The table below lists the maximum zone-centre phonon frequency without LO shift, formation energy and mean nearest-neighbour distance of 13 crystals of space group P-62m. All values were calculated with MACE-MPA-0 in MACE.

```
crystal      max. phonon at Γ, no LO shift (cm⁻¹)  formation energy (eV/atom)  mean nearest-neighbour distance (Å)
GaBi5                                        75.4                      0.1083                               3.3778
ZrPdSi                                      317.7                     -0.9468                               2.6155
TiTaGe                                      313.5                     -0.4980                               2.6002
PdWGe                                       261.6                      0.0609                               2.5262
Ti3Co3SiGe2                                 401.6                     -0.6755                               2.4461
HfRuB                                       444.0                     -0.7433                               2.4221
MnCuP                                       321.2                     -0.1818                               2.3369
Ni6Pb2B                                     458.6                      0.0571                               2.2871
TaNb5N6                                     596.6                     -1.0866                               2.2251
TaW2N3                                      530.6                     -0.5064                               2.1827
Ta2RuN3                                     502.7                     -0.7193                               2.0831
Ta5NbN6                                     502.1                     -1.0253                               2.0678
Ta2WN3                                      490.3                     -0.7939                               2.0373
```

Of all crystals in the table, TaNb5N6 has the highest maximum zone-centre phonon frequency without LO shift, at 596.6 cm⁻¹, and GaBi5 the lowest, at 75.4 cm⁻¹. In most pairs of crystals, the one with the larger mean nearest-neighbour distance has the lower maximum zone-centre phonon frequency without LO shift. Compare TaNb5N6 with Ta2WN3: although TaNb5N6 has the larger mean nearest-neighbour distance, 2.2251 Å as opposed to 2.0373 Å, its maximum zone-centre phonon frequency without LO shift (596.6 cm⁻¹) is higher than that of Ta2WN3 (490.3 cm⁻¹). A further exception is ZrPdSi: its mean nearest-neighbour distance of 2.6155 Å is larger than that of PdWGe (2.5262 Å), yet its maximum zone-centre phonon frequency without LO shift of 317.7 cm⁻¹ is higher than that of PdWGe, which is 261.6 cm⁻¹. If only the 5 crystals that contain nitrogen are taken, the mean maximum zone-centre phonon frequency without LO shift is 524.5 cm⁻¹. For the crystals that remain it is 324.2 cm⁻¹.